# Computed maximum atomic spin moments, crystals with the spinel structure

Scope: 9 crystals with the spinel structure. Quantities: maximum atomic spin moments. Method: PBE, run in SIESTA. The geometries used here come from an earlier relaxation with PBEsol. Mean atomic mass is derived from the formula, not from the calculations.

```
crystal,max. spin moment of an atom (μB),mean atomic mass (u)
Cu2SnO4,0.00,44
CuRh2O4,0.23,48
MgV2O4,1.81,27
Cr2HgS4,3.02,62
Cr2CdSe4,3.17,76
Ti2MnO4,4.18,31
MnAl2O4,4.46,25
MnGa2O4,4.49,37
MnIn2O4,4.55,50
```

For these crystals, the mean atomic mass is not a useful indicator of the maximum atomic spin moment. MnIn2O4 has the largest maximum atomic spin moment in the table, 4.55 μB, and Cu2SnO4 the smallest, 0.00 μB. The series MnAl2O4 4.46 μB, MnGa2O4 4.49 μB, MnIn2O4 4.55 μB replaces one element by the next one down its group. The maximum atomic spin moment increases at every step. Averaged over the 4 crystals that contain manganese, the maximum atomic spin moment is 4.42 μB. Over the remaining crystals it is 1.65 μB.